## Minimum optical phonon frequency and refractive index of crystals of three elements: calculated values

The following table presents the minimum optical phonon frequency and refractive index of 9 crystals of three elements, as calculated with LDA using Quantum ESPRESSO 7.5.

| crystal | structure | min. optical phonon at Γ (cm⁻¹) | long-wavelength refractive index |
|---|---|---|---|
| GaAlN2 | P3m1 | 184.29 | 2.24 |
| CaZrO3 | P3m1 | 173.15 | 2.16 |
| HfGeO4 | Cmmm | 123.62 | 2.15 |
| ZrSnO4 | Cmmm | 111.18 | 2.16 |
| KMgSb | P4/nmm | 77.17 | 2.80 |
| H4NF | P6_3mc | 57.40 | 1.36 |
| Al2CdTe4 | I-4 | 52.47 | 2.96 |
| LaAlO3 | R-3c | 27.69 | 2.18 |
| SrHfO3 | cubic perovskite | -61.58 | 2.09 |

No evident connection between the minimum optical phonon frequency and the refractive index can be discerned in these data. The values of the minimum optical phonon frequency span the interval between -61.58 cm⁻¹, found for SrHfO3, and 184.29 cm⁻¹, found for GaAlN2.

Any negative number among the tabulated phonon frequencies corresponds to an imaginary mode. A structure with such a mode is not stable in the form shown.